Listed here are 11 films that contain germanium together with their electron affinity, surface energy and ionisation energy. All values were obtained from PBEsol calculations carried out in Quantum ESPRESSO.

```
crystal           crystal structure    film  electron affinity (eV)  surface energy (J/m²)  ionisation energy (eV)
Si3GeO8(010)                   Immm   9.0 Å                   4.720                  1.361                   7.765
GeS2(110)                     I-42d   7.9 Å                   4.680                  0.593                   6.607
ZnTl2GeSe4(100)               I-42m   4.0 Å                   4.628                  0.253                   5.487
Al4GeO8(001)                   C2/m  22.7 Å                   4.545                  1.642                   6.659
SnGeSiC(11-20)                  R3m   7.5 Å                   4.412                  1.204                   4.543
Si2GeC(11-20)                  P3m1   6.8 Å                   4.401                  0.467                   4.489
TiGe2O6(001)                     C2  17.3 Å                   4.263                  0.514                   8.211
SiGeN2O(010)                     Cc   8.5 Å                   4.245                  1.904                   6.614
Sc2CuGeN4(11-20)              P-6m2   6.8 Å                   3.779                  0.677                   4.010
Ti2GeO6(001)                     C2  17.8 Å                   3.604                  1.553                   7.059
NaGeNO(100)                  Pca2_1  11.2 Å                   3.273                  1.076                   5.582
```

The largest electron affinity belongs to Si3GeO8(010) (4.720 eV), the smallest to NaGeNO(100) (3.273 eV). The electron affinity and the surface energy of these crystals show no evident connection.